## Table of maximum zone-centre phonon frequency without LO shift, Young's modulus and minimum optical phonon frequency for crystals that contain antimony

The table below covers 11 crystals that contain antimony. Its columns give the maximum zone-centre phonon frequency without LO shift, Young's modulus and minimum optical phonon frequency. None of these values was measured. They come from PBE+D3 calculations in CP2K 2026.2.

| crystal | structure | max. phonon at Γ, no LO shift (cm⁻¹) | Young's modulus (GPa) | min. optical phonon at Γ (cm⁻¹) |
|---|---|---|---|---|
| Al4Sb2AsP | Pm | 404.48 | 91.87 | 60.51 |
| Al2Ga3Sb3P2 | Imm2 | 417.17 | 90.69 | 58.31 |
| Al2SbAs | R3m | 355.71 | 87.14 | 60.68 |
| Al2SbAs | P3m1 | 354.27 | 85.07 | 56.77 |
| LiSbSe2 | R-3m | 253.38 | 67.98 | 50.39 |
| InAlSb2 | R3m | 307.67 | 62.43 | 38.52 |
| Sb2Te2S | R3m | 204.83 | 57.58 | 50.47 |
| Sb2Se3 | R-3m | 205.54 | 54.71 | 54.07 |
| BiSb3S6 | R3m | 277.94 | 54.65 | 19.73 |
| GeSn2Sb | Cm | 150.76 | 54.63 | 29.91 |
| In2Ag4SnSb | Pmm2 | 154.54 | 29.64 | 25.20 |

Crystals with a higher maximum zone-centre phonon frequency without LO shift tend to have a higher Young's modulus as well. Compare BiSb3S6 with Sb2Te2S. The maximum zone-centre phonon frequency without LO shift is 277.94 cm⁻¹ for BiSb3S6 and 204.83 cm⁻¹ for Sb2Te2S. By the tendency, you would expect the opposite of what we find: the Young's modulus of BiSb3S6 is lower, 54.65 GPa against 57.58 GPa.